# Maximum shift of a host atom, gap between filled and empty levels and defect formation energy of point defects in crystals that contain oxygen

Values: maximum shift of a host atom, gap between filled and empty levels and defect formation energy of 16 point defects in crystals that contain oxygen, obtained from PBE calculations run in the unnamed code.

| crystal | crystal structure | defect | max. shift of a host atom (Å) | gap between filled and empty levels (eV) | defect formation energy (eV) |
|---|---|---|---|---|---|
| Zn3CdO4 | P3m1 | Zn-on-Cd antisite (site 2 of 2), cell of 48 atoms | 0.23 | 0.23 | −1.097 |
| MgO | wurtzite | Mg vacancy, cell of 47 atoms | 0.35 | 0.00 | 3.295 |
| MgCdSn2O6 | R3 | Cd-on-Mg antisite, cell of 40 atoms | 0.16 | 1.53 | 3.481 |
| HfZn2SnO6 | R3 | Cu interstitial, cell of 41 atoms | 1.01 | 0.00 | 3.848 |
| Na2O | antifluorite | O vacancy, cell of 47 atoms | 0.13 | 1.04 | 4.634 |
| AlInCu2O4 | P-3m1 | In vacancy, cell of 31 atoms | 0.20 | 0.00 | 4.815 |
| KBrO3 | R3m | K vacancy, cell of 44 atoms | 0.35 | 0.00 | 5.121 |
| Zn2SnO4 | spinel | Zn vacancy, cell of 27 atoms | 0.25 | 0.00 | 5.468 |
| Li4SiO4 | P-1 | O vacancy (site 2 of 4), cell of 53 atoms | 0.17 | 3.20 | 5.972 |
| LaYAl2O6 | Imm2 | O vacancy (site 2 of 3), cell of 59 atoms | 0.04 | 1.66 | 6.171 |
| Ba2LaTaO6 | R-3 | O vacancy, cell of 29 atoms | 0.15 | 0.30 | 6.280 |
| Al4Bi2O9 | Pbam | O vacancy (site 2 of 4), cell of 29 atoms | 0.18 | 1.05 | 6.324 |
| MgZnO2 | P-4m2 | Mg vacancy, cell of 63 atoms | 0.24 | 0.00 | 8.115 |
| Zn2GeSnO6 | R3 | Sn vacancy, cell of 39 atoms | 0.47 | 0.00 | 8.713 |
| V2ZnO6 | C2 | Zn-on-V antisite, cell of 36 atoms | 0.60 | 0.19 | 9.440 |
| Al2O3 | R-3c | Al vacancy, cell of 39 atoms | 0.23 | 0.00 | 11.625 |

At the extremes of maximum shift of a host atom stand the Cu interstitial in HfZn2SnO6 with 1.01 Å and the O vacancy in LaYAl2O6 with 0.04 Å. The gap between filled and empty levels mostly falls as the maximum shift of a host atom rises: a larger maximum shift of a host atom tends to come with a smaller gap between filled and empty levels. The Zn-on-V antisite in V2ZnO6 goes against this: its maximum shift of a host atom is larger than that of the In vacancy in AlInCu2O4 (0.60 Å against 0.20 Å), yet its gap between filled and empty levels is larger (0.19 eV against 0.00 eV). Averaged over the 6 crystals that contain zinc, the maximum shift of a host atom is 0.47 Å, against 0.20 Å for the remainder.

Defects are neutral, and the pure elements serve as the source and sink of atoms.